For 8 films that contain vanadium, the mean nearest-neighbour distance and density of states near the Fermi level were calculated with PBE using SIESTA. The results are collected in the following table.

```
crystal        crystal structure                     film  mean nearest-neighbour distance (Å)  DOS within 0.2 eV of the Fermi level (states/eV per atom)
VNi2(001)                   Immm                   11.3 Å                                2.503                                                      1.254
VPt2(001)                   Immm                   12.6 Å                                2.700                                                      1.178
VSi2(0001)                P6_422                    8.4 Å                                2.490                                                      0.995
Ti2V3Fe5(110)                  –  10 Å, Ti at the surface                                2.414                                                      0.864
TaVN2(100)                  Imm2                    5.7 Å                                2.036                                                      0.812
V2ZnAl(110)               P4/mmm                    9.1 Å                                2.579                                                      0.794
V2SeO3(100)                    –   9 Å, Se at the surface                                1.951                                                      0.464
VO2(001)                P4_2/mnm                    7.1 Å                                1.837                                                      0.444
```

Of the crystals in the table, VPt2(001) has the largest mean nearest-neighbour distance (2.700 Å) and VO2(001) the smallest (1.837 Å). There is a general tendency for the density of states near the Fermi level to be higher in crystals whose mean nearest-neighbour distance is larger. The tendency does not hold for V2ZnAl(110) and VSi2(0001). Although the mean nearest-neighbour distance of V2ZnAl(110) is larger (2.579 Å, compared with 2.490 Å), its density of states near the Fermi level of 0.794 states/eV per atom is lower than the 0.995 states/eV per atom of VSi2(0001).